# Calculated electron affinity, surface energy, ionisation energy and band gap across films with (101) faces that contain oxygen

Below are 13 films with (101) faces that contain oxygen. For each one the table gives the electron affinity, surface energy, ionisation energy and band gap, as calculated with PBEsol in GPAW 26.7.0.

```json
[
  {"crystal": "TeO2(101)", "crystal structure": "P4_12_12", "film": "12.2 Å", "electron affinity (eV)": 3.587, "surface energy (J/m²)": 0.4, "ionisation energy (eV)": 6.14, "band gap (eV)": 2.5},
  {"crystal": "Bi2SeO2(101)", "crystal structure": "I4/mmm", "film": "7.4 Å", "electron affinity (eV)": 3.092, "surface energy (J/m²)": 0.5, "ionisation energy (eV)": 4.78, "band gap (eV)": 1.7},
  {"crystal": "Bi2TeO2(101)", "crystal structure": "I4/mmm", "film": "7.6 Å", "electron affinity (eV)": 3.226, "surface energy (J/m²)": 0.5, "ionisation energy (eV)": 4.17, "band gap (eV)": 0.9},
  {"crystal": "TiO2(101)", "crystal structure": "I4_1/amd", "film": "10.5 Å", "electron affinity (eV)": 5.009, "surface energy (J/m²)": 0.6, "ionisation energy (eV)": 7.54, "band gap (eV)": 2.5},
  {"crystal": "Bi2SO2(101)", "crystal structure": "I4/mmm", "film": "3.6 Å", "electron affinity (eV)": 3.188, "surface energy (J/m²)": 0.6, "ionisation energy (eV)": 4.94, "band gap (eV)": 1.8},
  {"crystal": "YVO4(101)", "crystal structure": "I4_1/a", "film": "4.6 Å", "electron affinity (eV)": 3.588, "surface energy (J/m²)": 0.7, "ionisation energy (eV)": 6.98, "band gap (eV)": 3.4},
  {"crystal": "ZrO2(101)", "crystal structure": "P4_2/nmc", "film": "11.8 Å", "electron affinity (eV)": 3.224, "surface energy (J/m²)": 1.2, "ionisation energy (eV)": 6.83, "band gap (eV)": 3.6},
  {"crystal": "Zr4HfO10(101)", "crystal structure": "I4/m", "film": "8.5 Å", "electron affinity (eV)": 2.482, "surface energy (J/m²)": 1.2, "ionisation energy (eV)": 6.37, "band gap (eV)": 3.9},
  {"crystal": "HfO2(101)", "crystal structure": "P4_2/nmc", "film": "8.8 Å", "electron affinity (eV)": 2.665, "surface energy (J/m²)": 1.2, "ionisation energy (eV)": 6.81, "band gap (eV)": 4.1},
  {"crystal": "GeO2(101)", "crystal structure": "rutile", "film": "7.3 Å", "electron affinity (eV)": 5.586, "surface energy (J/m²)": 1.7, "ionisation energy (eV)": 7.35, "band gap (eV)": 1.8},
  {"crystal": "HfGeO4(101)", "crystal structure": "I4_1/a", "film": "8.8 Å", "electron affinity (eV)": 2.922, "surface energy (J/m²)": 1.8, "ionisation energy (eV)": 6.24, "band gap (eV)": 3.3},
  {"crystal": "SiO2(101)", "crystal structure": "rutile", "film": "6.8 Å", "electron affinity (eV)": 2.652, "surface energy (J/m²)": 2.1, "ionisation energy (eV)": 7.12, "band gap (eV)": 4.5},
  {"crystal": "BeO(101)", "crystal structure": "P4_2/mnm", "film": "11.6 Å", "electron affinity (eV)": 0.968, "surface energy (J/m²)": 2.2, "ionisation energy (eV)": 6.98, "band gap (eV)": 6.0}
]
```

The largest band gap in the table belongs to BeO(101) (6.0 eV). The smallest band gap belongs to Bi2TeO2(101) (0.9 eV). A larger band gap mostly comes with a higher surface energy in this table, though not in every case.

Exceptions exist. For YVO4(101), the band gap is 3.4 eV and the surface energy 0.7 J/m², for GeO2(101) they are 1.8 eV and 1.7 J/m², so the band gap of YVO4(101) is larger while its surface energy is lower. On average, the band gap is 1.5 eV for the 3 crystals that contain bismuth, and 3.6 eV for the others.